### Computed values for point defects in crystals that contain selenium: maximum gap near the Fermi level and outward shift of the neighbours

The table below gives the maximum gap near the Fermi level and outward shift of the neighbours of 12 point defects in crystals that contain selenium, calculated with r2SCAN in the unnamed plane-wave code.

| crystal | crystal structure | defect | max. gap near the Fermi level (eV) | mean outward shift of neighbours (Å) |
|---|---|---|---|---|
| Zn6SeS5 | Cm | Se-on-S antisite (site 2 of 5), cell of 24 atoms | 2.4 | 0.075 |
| WSeS | – | S-on-Se antisite, sheet, cell of 36 atoms | 1.8 | -0.006 |
| In8TeSeS6 | Cm | Se-on-S antisite (site 4 of 4), cell of 32 atoms | 1.5 | 0.063 |
| KFeSe2 | C2/c | K vacancy, cell of 31 atoms | 1.0 | 0.055 |
| Ga2Se2S | Imm2 | Se-on-S antisite, cell of 45 atoms | 1.7 | 0.042 |
| ZrSeS | – | Zr vacancy (next to 2 S and 4 Se), sheet, cell of 35 atoms | 1.2 | -0.274 |
| Pb7TeSeS5 | R3m | Se-on-S antisite (site 3 of 5), cell of 42 atoms | 0.7 | 0.059 |
| Sn3Pb3Te4Se2 | P-1 | Se-on-Sn antisite (site 2 of 2), cell of 36 atoms | 0.2 | 0.096 |
| Pb6Te2Se3S | C2/m | Se-on-Pb antisite (site 2 of 2), cell of 36 atoms | 0.7 | 0.049 |
| Na4SeSO8 | F222 | Na vacancy (site 2 of 2), cell of 27 atoms | 4.8 | 0.100 |
| PtSn3SeS7 | R3m | Pt-on-Sn antisite, cell of 24 atoms | 1.0 | -0.167 |
| Mg2SnPbSe4 | Pmm2 | Se vacancy (site 1 of 4), cell of 31 atoms | 0.6 | 0.012 |

At 0.100 Å, the outward shift of the neighbours of the Na vacancy in Na4SeSO8 is the largest in the table. The outward shift of the neighbours of the Zr vacancy in ZrSeS, at -0.274 Å, is the smallest. In this table the outward shift of the neighbours and the maximum gap near the Fermi level show no clear relation.